Crystals that contain lanthanum: minimum optical phonon frequency, mean nearest-neighbour distance and maximum zone-centre phonon frequency without LO shift

For 8 crystals that contain lanthanum, minimum optical phonon frequency, mean nearest-neighbour distance and maximum zone-centre phonon frequency without LO shift were computed with PBEsol, using VASP 6.6.1, and are collected below.

| crystal | structure | min. optical phonon at Γ (cm⁻¹) | mean nearest-neighbour distance (Å) | max. phonon at Γ, no LO shift (cm⁻¹) |
|---|---|---|---|---|
| La2MgSiO6 | R-3 | 38.28 | 1.9542 | 759 |
| LaLuO3 | I4/mcm | -206.55 | 2.2009 | 770 |
| LaYO3 | P-3m1 | 71.98 | 2.3327 | 544 |
| LaNiSb | half-Heusler | 123.34 | 2.8249 | 165 |
| LaAlTe3 | I-4m2 | 14.66 | 2.8369 | 298 |
| LaAg2 | P6/mmm | 75.41 | 2.9295 | 153 |
| LaAl2Ag | P4/nmm | -47.43 | 2.9926 | 243 |
| LaI3 | P6_3/m | 53.70 | 3.2733 | 122 |

Looking down the mean nearest-neighbour distance column, the values run from 1.9542 Å for La2MgSiO6 to 3.2733 Å for LaI3. Sorting by mean nearest-neighbour distance roughly reverses the order by maximum zone-centre phonon frequency without LO shift, with a larger mean nearest-neighbour distance usually meaning a lower maximum zone-centre phonon frequency without LO shift. An exception is LaLuO3 against La2MgSiO6. Its mean nearest-neighbour distance is larger (2.2009 Å against 1.9542 Å), yet its maximum zone-centre phonon frequency without LO shift is higher (770 cm⁻¹ against 759 cm⁻¹). In this table, a minus sign on a phonon frequency means that the frequency is imaginary, and with such a mode the structure cannot be stable in its present form.